### Crystals of four elements: density and mean nearest-neighbour distance

The following table brings together 20 crystals of four elements, with density and mean nearest-neighbour distance for each, as calculated with PBE in the program SIESTA 5.4.2.

\begin{tabular}{lrr}
\hline
crystal & density (g/cm³) & mean nearest-neighbour distance (Å) \\
\hline
Cs2NaYCl6 (Fm-3m) & 3.1 & 2.892 \\
Cs2Ba2Br3Cl3 (P-4m2) & 3.3 & 3.235 \\
Cs2AgSbCl6 (Fm-3m) & 3.7 & 2.929 \\
MgZnGe2O4 (P3m1) & 4.2 & 2.062 \\
CaTi2SnO6 (Fm-3m) & 4.8 & 2.120 \\
B4Sb2PN (R3m) & 4.9 & 1.950 \\
Ti4P2IBr (P-6m2) & 5.2 & 2.585 \\
Sr2TiMoO6 (I4/m) & 5.5 & 2.145 \\
ZrHf2SiSe8 (Cm) & 5.5 & 2.541 \\
YSc2InN4 (P4mm) & 5.6 & 2.249 \\
TiMoSi2Ge2 (F222) & 6.4 & 2.572 \\
TiTaAl4Ni2 (Pmm2) & 6.4 & 2.573 \\
LiLaW2O8 (I-4) & 6.5 & 1.919 \\
Zr4CoNi3Si4 (Pm) & 6.5 & 2.484 \\
Sr2HfRuO6 (P4/mmm) & 6.9 & 2.173 \\
CsZr2BiO6 (P4/mmm) & 7.0 & 2.252 \\
Ta2VMoP4 (Pm) & 8.6 & 2.454 \\
NiIrSiGe (P2\_1/m) & 10.2 & 2.376 \\
Cu2AuPdSn2 (I4mm) & 10.3 & 2.694 \\
Hf2TiRuN4 (Pmmm) & 10.6 & 2.193 \\
\hline
\end{tabular}

Comparing the mean nearest-neighbour distance with the density reveals no obvious pattern among these crystals. Although Sr2HfRuO6 and Hf2TiRuN4 share almost the same mean nearest-neighbour distance, namely 2.173 Å and 2.193 Å, they differ markedly in density, with 6.9 g/cm³ and 10.6 g/cm³. The highest density in the table belongs to Hf2TiRuN4, at 10.6 g/cm³, while Cs2NaYCl6 sits at the other end with 3.1 g/cm³. Among the 3 entries that contain chlorine, the mean density is 3.4 g/cm³, while for the others it is 6.8 g/cm³.

Calculations like these do not establish that every crystal listed can be made, and some exist only as theoretical proposals.